Computed densities of states near the Fermi level for a set of crystals that contain nitrogen

For 13 crystals that contain nitrogen we collect here the densities of states near the Fermi level, obtained from calculations with PBE+rVV10L in VASP 6.6.1. All structures were first relaxed with PBE and then used as they were. Only the mean atomic mass is not a calculated quantity here. It is determined by the chemical formula.

\begin{tabular}{lrrr}
\hline
crystal & structure & mean atomic mass (u) & DOS within 0.2 eV of the Fermi level (states/eV per atom) \\
\hline
RuWN & P4/nmm & 99.6 & 0.722 \\
MoN & WC type & 55.0 & 0.556 \\
Zr2SN & P4/mmm & 57.1 & 0.544 \\
WN & WC type & 98.9 & 0.518 \\
Hf2SN & P4/mmm & 100.8 & 0.511 \\
VN & NiAs type & 32.5 & 0.494 \\
Ti2N & rutile & 36.6 & 0.491 \\
HfTiN & Pmn2\_1 & 80.1 & 0.467 \\
MoN & P6\_3/mmc & 55.0 & 0.390 \\
HfTiTaN3 & Imm2 & 74.9 & 0.372 \\
Hf2TiCN2 & Imm2 & 74.1 & 0.323 \\
HfN & rock salt & 96.2 & 0.313 \\
ZrHf2CN2 & I4/mmm & 81.4 & 0.252 \\
\hline
\end{tabular}

In this table, the density of states near the Fermi level and the mean atomic mass show no clear relation to each other. Of the crystals in the table, RuWN has the highest density of states near the Fermi level, at 0.722 states/eV per atom, and ZrHf2CN2 the lowest, at 0.252 states/eV per atom. For the 6 crystals that contain hafnium, the density of states near the Fermi level averages 0.373 states/eV per atom. The other crystals in the table average 0.531 states/eV per atom.